This file covers 9 crystals that contain oxygen. Their mean nearest-neighbour distance and minimum direct gap are results of calculations with PBEsol in the unnamed plane-wave code, not measured values.

```json
[
  {"crystal": "In2O3", "structure": "P-3m1", "mean nearest-neighbour distance (Å)": 2.157, "minimum direct gap (eV)": 0.7},
  {"crystal": "SiO2", "structure": "P6_522", "mean nearest-neighbour distance (Å)": 1.610, "minimum direct gap (eV)": 5.9},
  {"crystal": "HfSn3O8", "structure": "C2/m", "mean nearest-neighbour distance (Å)": 2.065, "minimum direct gap (eV)": 1.9},
  {"crystal": "InCuO2", "structure": "R-3m", "mean nearest-neighbour distance (Å)": 1.910, "minimum direct gap (eV)": 0.7},
  {"crystal": "Ba3ZrTi2O9", "structure": "Cmm2", "mean nearest-neighbour distance (Å)": 2.103, "minimum direct gap (eV)": 2.4},
  {"crystal": "ZrHfTi2O8", "structure": "I-4m2", "mean nearest-neighbour distance (Å)": 1.846, "minimum direct gap (eV)": 3.5},
  {"crystal": "InFeO3", "structure": "R32", "mean nearest-neighbour distance (Å)": 2.047, "minimum direct gap (eV)": 0.9},
  {"crystal": "Na2Si2O5", "structure": "P4/mmm", "mean nearest-neighbour distance (Å)": 1.873, "minimum direct gap (eV)": 2.5},
  {"crystal": "Mg2ZrTiO6", "structure": "I4mm", "mean nearest-neighbour distance (Å)": 1.915, "minimum direct gap (eV)": 3.0}
]
```

Across the table, the mean nearest-neighbour distance mostly falls as the minimum direct gap rises, though not in every case. One case that departs from this is Ba3ZrTi2O9, whose minimum direct gap of 2.4 eV exceeds the 0.7 eV of InCuO2, while its mean nearest-neighbour distance of 2.103 Å is larger than the 1.910 Å of InCuO2. Of the crystals listed, In2O3 has the largest mean nearest-neighbour distance (2.157 Å) and SiO2 the smallest (1.610 Å).